Each row of the table below is one of 9 crystals that contain carbon. The columns give the maximum zone-centre phonon frequency without LO shift and mean nearest-neighbour distance, which we calculated with MACE-MPA-0 in MACE.

| crystal | structure | max. phonon at Γ, no LO shift (cm⁻¹) | mean nearest-neighbour distance (Å) |
|---|---|---|---|
| Fe3C2 | Pnma | 490 | 1.9147 |
| HfTaC2 | P4/mmm | 638 | 2.2707 |
| Ge5C3 | P-43m | 538 | 2.0896 |
| Nb2Si3C5 | P3m1 | 782 | 1.9570 |
| Ti4V4CN7 | Amm2 | 597 | 2.0565 |
| TiTaNb2C4 | P2/m | 718 | 2.2126 |
| Li2CS3 | P6_3/mcm | 840 | 2.0214 |
| TiSi2SnC2 | P3m1 | 753 | 2.0711 |
| WGeC2 | P3m1 | 676 | 1.9797 |

We also compared the mean nearest-neighbour distance with the maximum zone-centre phonon frequency without LO shift, but in this table the two showed no clear relation. Of all the crystals, HfTaC2 had the largest mean nearest-neighbour distance (2.2707 Å), while Fe3C2 had the smallest (1.9147 Å).